VASP 6.6.1 calculations with PBE supplied the volume per atom and density of the 16 crystals that contain carbon tabulated below. The column of mean atomic masses is taken from the formulas and not from the calculations.

```
crystal              volume per atom (Å³)  density (g/cm³)  mean atomic mass (u)
Zr2Pb3C3 (P6/mmm)                    24.1             7.24                   105
Si2C (F-43m)                         17.8             2.12                    23
Si6C (P6/mmm)                        16.9             2.54                    26
ZrC (Cc)                             16.5             5.21                    52
OsC2 (P6_3/mmc)                      14.7             8.07                    71
Zn2C (antifluorite)                  11.8             6.69                    48
Al3C4 (P4/mmm)                       11.7             2.62                    18
PC5 (P-31m)                          11.4             2.22                    15
Si3C2 (P-62m)                        10.8             3.33                    22
Fe3PdC (Pm-3m)                       10.7             8.88                    57
WC (NiAs type)                       10.6            15.30                    98
Si3C2 (P-6m2)                        10.6             3.39                    22
GaC4 (Im-3m)                         10.4             3.74                    24
Nb2C3 (C2/m)                         10.4             7.11                    44
TiC (P-6m2)                          10.2             4.88                    30
YC12 (P-31m)                          8.9             3.33                    18
```

Between Si2C, at 2.12 g/cm³, and WC, at 15.30 g/cm³, lie all other densities of the table. Crystals with a higher density tend to have a higher mean atomic mass as well. Si3C2 (P-6m2) runs against this tendency: its density of 3.39 g/cm³ is higher than that of Si6C (2.54 g/cm³), yet its mean atomic mass, 22 u, is lower than the 26 u of Si6C. Density is mean atomic mass over volume per atom. The atoms of Si6C are heavier than those of Si3C2 (P-6m2), but each takes up 16.9 Å³ rather than 10.6 Å³, so Si6C ends up less dense.